### Notes on maximum gap near the Fermi level and distance to the site's neighbours of point defects in crystals that contain bismuth

For 12 point defects in crystals that contain bismuth I calculated the maximum gap near the Fermi level and distance to the site's neighbours with PBEsol, using VASP. The results are in the table.

| crystal | crystal structure | defect | max. gap near the Fermi level (eV) | mean distance to neighbours (Å) |
|---|---|---|---|---|
| K3BiO3 | P2_13 | As-doped, cell of 28 atoms | 2.71 | 1.79 |
| ScBiO3 | R3c | La-doped, cell of 30 atoms | 2.70 | 2.37 |
| ZnSnBi2O6 | R3 | Ti-doped, cell of 40 atoms | 2.49 | 2.09 |
| Ba2TaBiO6 | R-3 | W-doped, cell of 40 atoms | 1.93 | 1.97 |
| GdBi2IO4 | P4/mmm | Cd-doped, cell of 32 atoms | 1.34 | 2.43 |
| Sc2FeBiO6 | R3 | Pb-doped, cell of 40 atoms | 1.01 | 2.20 |
| LiBiO3 | R3c | W-doped, cell of 40 atoms | 0.88 | 1.94 |
| Bi2SO2 | I4/mmm | Cl-doped, cell of 25 atoms | 0.87 | 2.74 |
| ScBi2SbTe6 | – | Pb-doped, sheet, cell of 20 atoms | 0.87 | 3.18 |
| BiSbTe2S | – | 25% As, sheet | 0.68 | 2.72 |
| CaMg2Bi2 | P-3m1 | Li-doped, cell of 30 atoms | 0.57 | 2.91 |
| GeSnBi4Se8 | – | 25% Pb, sheet | 0.29 | 3.04 |

Sorting by maximum gap near the Fermi level roughly reverses the order by distance to the site's neighbours, since larger maximum gaps near the Fermi level tend to come with smaller distances to the site's neighbours. An exception is La-doped ScBiO3: its maximum gap near the Fermi level is larger than that of W-doped LiBiO3 (2.70 eV against 0.88 eV), yet its distance to the site's neighbours is larger (2.37 Å against 1.94 Å). W-doped LiBiO3 and Cl-doped Bi2SO2 have nearly the same maximum gap near the Fermi level (0.88 eV and 0.87 eV) but clearly different distances to the site's neighbours: 1.94 Å and 2.74 Å. As-doped K3BiO3 has the largest maximum gap near the Fermi level in the table, 2.71 eV, and GeSnBi4Se8 with 25% Pb has the smallest maximum gap near the Fermi level, 0.29 eV.